The table below collects the density, volume per atom, effective electron mass and effective hole mass for 18 crystals of space group P3m1, computed with r2SCAN+rVV10 in VASP 6.6.1.

```
crystal,density (g/cm³),volume per atom (Å³),electron mass (mₑ),hole mass (mₑ)
YGa2BN4,5.70,10.758,0.52,1.528
W2MoTe6,8.71,26.033,0.79,1.307
YAlO3,4.55,11.968,0.41,1.302
PtSnS4,5.78,21.159,0.53,1.223
HfPtS4,6.62,20.982,0.59,1.213
W2Mo2Se7S,7.77,20.383,0.67,1.152
WMoTe2SeS,8.03,22.261,0.86,0.981
W2MoS6,6.68,18.106,0.65,0.698
GeBi3SbS7,5.87,24.644,0.25,0.617
ZnPbS2,5.44,25.696,0.44,0.575
W2MoO6,9.14,11.296,0.63,0.474
BeCdSeS,4.64,20.813,0.19,0.435
Hf3SeS5,6.29,22.733,0.60,0.329
GaBP2,3.78,15.655,0.30,0.319
ScGeBi3Te7,6.95,32.616,0.23,0.285
GeBiSb3Se7,6.22,26.691,0.15,0.215
Ge3Te2Se,5.96,25.648,0.22,0.214
In2TeSe,5.56,32.596,0.09,0.158
```

Broadly, crystals with a larger effective electron mass also have a larger effective hole mass, though not every pair follows this. Take WMoTe2SeS and YGa2BN4, though. The effective electron mass of WMoTe2SeS is larger, 0.86 mₑ to 0.52 mₑ, but its effective hole mass, at 0.981 mₑ, is smaller than the 1.528 mₑ of YGa2BN4. If we look down the effective hole mass column, YGa2BN4 has the largest effective hole mass, 1.528 mₑ, while In2TeSe has the smallest effective hole mass, 0.158 mₑ. A pair worth pointing out is HfPtS4 and Hf3SeS5, whose effective electron mass is nearly equal at 0.59 mₑ and 0.60 mₑ while their effective hole mass clearly isn't, at 1.213 mₑ and 0.329 mₑ. On average, the 4 crystals that contain germanium come to an effective hole mass of 0.333 mₑ, while the remaining crystals average 0.835 mₑ.